# On the refractive index, static permittivity and effective hole mass of crystals of space group Cmmm

Calculations with VASP at the PBEsol level furnish the refractive index, static permittivity and effective hole mass of the 10 crystals of space group Cmmm collected in the following table.

| crystal | long-wavelength refractive index | static relative permittivity | hole mass (mₑ) |
|---|---|---|---|
| LiAlF4 | 1.43 | 6 | 3.2 |
| ZrHfO4 | 2.22 | 30 | 1.9 |
| ZrGeO4 | 2.22 | 24 | 1.7 |
| Cs2PtI2Cl2 | 1.85 | 6 | 1.7 |
| TaAlO4 | 2.17 | 40 | 1.6 |
| HfSi2SnO8 | 2.05 | 16 | 1.5 |
| SiGeO4 | 1.97 | 12 | 1.3 |
| Si3GeO8 | 1.92 | 11 | 1.2 |
| Mg5ZnO6 | 1.87 | 12 | 0.8 |
| BiSbO4 | 2.53 | 22 | 0.7 |

The refractive index and the static permittivity broadly rise together: where the one is higher, the other is usually higher as well. Compare BiSbO4 with TaAlO4: the refractive index is higher for BiSbO4 (2.53, against 2.17), whereas the static permittivity is lower (22, against 40).